## Table: formation energy and mean nearest-neighbour distance for crystals that contain arsenic

The table below lists the formation energy and mean nearest-neighbour distance of 8 crystals that contain arsenic, all calculated with PBEsol in SIESTA. These results don't settle whether each crystal can be made. Some of them have only ever existed on paper.

```
crystal        structure  formation energy (eV/atom)  mean nearest-neighbour distance (Å)
AlB2AsP2           I-4m2                     -0.1885                               2.0951
Al5Sb2AsN2            C2                     -0.5484                               2.1321
AlGa2AsP2           P3m1                     -0.4192                               2.3884
Ga2SbAs2P           Imm2                      0.0147                               2.4742
Al2In2As3P          Pmm2                     -0.3306                               2.4793
Al2In4B2Sb7As       Amm2                      0.1079                               2.4862
CsSn4As3          P4/mmm                     -0.0993                               3.0364
SbAs           CsCl type                      0.2880                               3.1011
```

The highest formation energy in the table belongs to SbAs (0.2880 eV/atom), the lowest formation energy to Al5Sb2AsN2 (-0.5484 eV/atom). On the whole, the mean nearest-neighbour distance and the formation energy go up together: a larger mean nearest-neighbour distance tends to come with a higher formation energy. AlGa2AsP2 and AlB2AsP2 go the other way. Although the mean nearest-neighbour distance of AlGa2AsP2 (2.3884 Å) is larger than that of AlB2AsP2 (2.0951 Å), the formation energy of AlGa2AsP2 (-0.4192 eV/atom) is lower than that of AlB2AsP2 (-0.1885 eV/atom).